## Volume per atom, formation energy and density for a set of crystals that contain nitrogen: calculated values

For 9 crystals that contain nitrogen, the volume per atom, formation energy and density were calculated with PBE using the unnamed code. The results are collected in the following table.

```
crystal      structure  volume per atom (Å³)  formation energy (eV/atom)  density (g/cm³)
ZrHf6TiC2N6         Pm                 11.79                      −1.521             11.6
Zr2Hf4C3N3          Cm                 12.35                      −1.379             10.9
Hf2Nb3N5          R-3m                 11.19                      −1.250             10.5
ZnSnN2          Pna2_1                 13.91                       0.070              6.3
ZnSnN2          Pca2_1                 14.07                       0.140              6.3
Ga7Sb6N            R3m                 27.49                       0.010              5.3
Ti5C2N3           R-3m                  9.81                      −1.415              5.2
YAl2GaN4        I4/mmm                 10.80                      −0.738              5.2
BaTiN2           P-6m2                 18.59                       0.127              4.8
```

Of the crystals in the table, Ga7Sb6N has the largest volume per atom at 27.49 Å³, and Ti5C2N3 the smallest at 9.81 Å³. There is a general tendency for the formation energy to be higher in crystals with a larger volume per atom. The tendency does not hold for ZrHf6TiC2N6 and YAl2GaN4: with 11.79 Å³ the volume per atom of ZrHf6TiC2N6 is larger than the 10.80 Å³ of YAl2GaN4, while the formation energy of ZrHf6TiC2N6, −1.521 eV/atom, is lower than that of YAl2GaN4, −0.738 eV/atom.